### Computed maximum atomic spin moment and change in volume per atom for point defects in crystals that contain oxygen

Below are 6 point defects in crystals that contain oxygen with their maximum atomic spin moment and change in volume per atom. The values come from calculations with PBEsol, run in the unnamed plane-wave code.

```
crystal  crystal structure                      defect  max. spin moment of an atom (μB)  change in volume (%)
ZrHfO4               I-4m2                       20% Y                             0.113                 1.980
LiTaO3                 R3c  In-doped, cell of 40 atoms                             0.329                 1.444
LaScO3                Pnma                    12.5% Ti                             0.499                -0.871
BaTiO3                 R3m  Rh-doped, cell of 35 atoms                             0.472                -1.429
PbTiO3                P4mm  Cr-doped, cell of 40 atoms                             1.560                -1.718
BiFeO3                 R3c  Cr-doped, cell of 40 atoms                             3.517                -2.221
```

- Crystals with a larger maximum atomic spin moment mostly have a smaller change in volume per atom.
- This does not hold for LaScO3 with 12.5% Ti and Rh-doped BaTiO3. LaScO3 with 12.5% Ti has the larger maximum atomic spin moment of the two, 0.499 μB against 0.472 μB. Its change in volume per atom of -0.871 % is larger than the -1.429 % of Rh-doped BaTiO3.
- Of these crystals, ZrHfO4 with 20% Y has the largest change in volume per atom, at 1.980 %. Cr-doped BiFeO3 has the smallest change in volume per atom, at -2.221 %.